For 10 crystals of three elements I calculated net spin moments per atom with PBEsol. The runs were done in FLEUR, and the results are in the table. Before these calculations, all crystal structures were relaxed with PBE. Mean atomic mass comes from the formula alone, not from the calculations.

```
crystal                    mean atomic mass (u)  net moment per atom (μB)
VWSb2 (P-6m2)                             119.6                       0.0
CrAgTe2 (R3m)                             103.8                       0.8
TaMnP (P4/nmm)                             89.0                       0.5
Mn4SbAs3 (P-6m2)                           70.8                       1.5
MnTlF3 (cubic perovskite)                  63.3                       1.0
VHI (P6_3/mmc)                             59.6                       1.0
MnFeCo2 (P2/m)                             57.2                       2.1
TiMnCo2 (Heusler)                          55.2                       1.2
CdNiO2 (P4/mmm)                            50.8                       0.0
ZrVH4 (R-3m)                               24.4                       0.0
```

There is no discernible trend of mean atomic mass with net spin moment per atom among these entries. 5 of the crystals contain manganese. Their mean net spin moment per atom is 1.3 μB, compared with 0.4 μB for the rest.